Calculation of density of states near the Fermi level, maximum shift of a host atom and defect formation energy for hydrogen interstitials

Calculated values of the density of states near the Fermi level, maximum shift of a host atom and defect formation energy are reported here for 8 hydrogen interstitials. All calculations were carried out in the unnamed plane-wave code at the PBE level.

```
crystal	crystal structure	defect	DOS within 0.4 eV of the Fermi level (states/eV per atom)	max. shift of a host atom (Å)	defect formation energy (eV)
TaW2	Fmmm	H interstitial, cell of 37 atoms	0.46	0.059	0.154
YNi2Ge2	I4/mmm	H interstitial, cell of 26 atoms	0.59	0.165	0.261
Fe2O3	R-3c	H interstitial, cell of 41 atoms	0.71	0.195	0.856
CaTl	CsCl type	H interstitial, cell of 33 atoms	0.49	0.289	0.335
Tl2Pt	I4/mcm	H interstitial, cell of 25 atoms	0.43	0.290	0.361
SiGe2Pb	R3m	H interstitial, cell of 29 atoms	0.23	0.476	0.830
BaSrNb2O6	P4/mmm	H interstitial, cell of 31 atoms	0.25	0.562	1.353
Ga2AsN	R3m	H interstitial, cell of 29 atoms	0.17	0.686	-0.075
```

The maximum shift of a host atom ranges from 0.059 Å for the H interstitial in TaW2 to 0.686 Å for the H interstitial in Ga2AsN. Crystals with a higher density of states near the Fermi level tend to have a smaller maximum shift of a host atom. This tendency is not followed by the H interstitial in Fe2O3 and the H interstitial in TaW2. Although the H interstitial in Fe2O3 has the higher density of states near the Fermi level (0.71 states/eV per atom, compared with 0.46 states/eV per atom for the H interstitial in TaW2), its maximum shift of a host atom of 0.195 Å is larger than the 0.059 Å of the H interstitial in TaW2.

The defect energies are calculated for neutral defects, with atoms exchanged with the pure elements.